### Computed density and mean nearest-neighbour distance for crystals that contain iron

For 13 crystals that contain iron, the density and mean nearest-neighbour distance have been calculated with CHGNet 0.3.0, using the chgnet package. The results are collected in the table below. The mean atomic mass is given by the composition and is therefore independent of the calculations reported here.

\begin{tabular}{lrrrr}
\hline
crystal & structure & density (g/cm³) & mean nearest-neighbour distance (Å) & mean atomic mass (u) \\
\hline
TiFeH2 & Cmmm & 5.931 & 1.82 & 26.43 \\
AlFe2O4 & spinel & 4.587 & 1.90 & 28.95 \\
GeFe2O4 & spinel & 5.327 & 1.90 & 35.47 \\
FeNiB2 & Amm2 & 7.025 & 1.96 & 34.04 \\
Fe2PbO4 & Ama2 & 5.473 & 1.97 & 54.70 \\
La2AlFeO6 & R-3 & 6.416 & 2.04 & 45.66 \\
BiFeO3 & R3c & 8.094 & 2.07 & 62.56 \\
Fe3CoB2 & Fmm2 & 7.690 & 2.14 & 41.35 \\
Al2Fe3Si3 & P-1 & 5.146 & 2.31 & 38.22 \\
Ti4FeS8 & C2/m & 3.804 & 2.35 & 38.75 \\
MnFe & CsCl type & 8.440 & 2.42 & 55.39 \\
MnFe2Ni & P4/mmm & 8.830 & 2.42 & 56.33 \\
FeCo3 & P4/mmm & 8.829 & 2.48 & 58.16 \\
\hline
\end{tabular}

- The largest mean nearest-neighbour distance in the table belongs to FeCo3 (2.48 Å), the smallest to TiFeH2 (1.82 Å).
- Crystals with a larger mean nearest-neighbour distance tend to have a higher mean atomic mass as well, although the relation is not strict.
- This does not hold for Al2Fe3Si3 and Fe2PbO4. The mean nearest-neighbour distance is 2.31 Å for Al2Fe3Si3 and 1.97 Å for Fe2PbO4, while the mean atomic mass is 38.22 u and 54.70 u, so the mean atomic mass of Al2Fe3Si3 is lower.
- FeNiB2 and Fe2PbO4 have nearly the same mean nearest-neighbour distance (1.96 Å and 1.97 Å) but clearly different values of mean atomic mass (34.04 u and 54.70 u).